## Calculated electronic permittivity, shear modulus, band gap and bulk modulus of crystals of space group R3

The electronic permittivity, shear modulus, band gap and bulk modulus in this table were calculated for 11 crystals of space group R3 with PBEsol. The calculations were run in VASP. Calculations of this kind do not show whether all of these crystals can be made, and some of them exist only on paper.

| crystal | electronic relative permittivity | shear modulus (GPa) | band gap (eV) | bulk modulus (GPa) |
|---|---|---|---|---|
| NaLiGeTeO6 | 3.30 | 34.3 | 3.10 | 51 |
| Li2TaBiO6 | 6.16 | 81.9 | 1.61 | 119 |
| Ca2TiSnO6 | 4.42 | 59.2 | 3.17 | 139 |
| ZrTiCd2O6 | 5.69 | 40.6 | 2.20 | 147 |
| MgZnGeSnO6 | 4.16 | 75.7 | 2.31 | 166 |
| MgCdGe2O6 | 4.11 | 74.8 | 2.48 | 167 |
| LuYScAlO6 | 4.34 | 79.1 | 4.37 | 171 |
| HfTiCd2O6 | 5.87 | 75.1 | 2.44 | 179 |
| Li2TaPO6 | 4.66 | 136.0 | 3.67 | 186 |
| Al3BiO6 | 4.81 | 96.7 | 2.65 | 187 |
| Al5GaN6 | 4.74 | 117.4 | 3.69 | 200 |

At 136.0 GPa, the shear modulus of Li2TaPO6 is the highest listed here. The lowest value, 34.3 GPa, is that of NaLiGeTeO6. The bulk modulus and the shear modulus tend to rise together: a higher bulk modulus usually comes with a higher shear modulus. Not every pair follows the pattern. For MgCdGe2O6 and Li2TaBiO6, the bulk moduli are 167 GPa and 119 GPa, so MgCdGe2O6 has the higher bulk modulus, yet the shear moduli are 74.8 GPa and 81.9 GPa, and the shear modulus of MgCdGe2O6 is the lower one. Among the 3 crystals that contain titanium, the shear modulus averages 58.3 GPa, while the others average 87.0 GPa.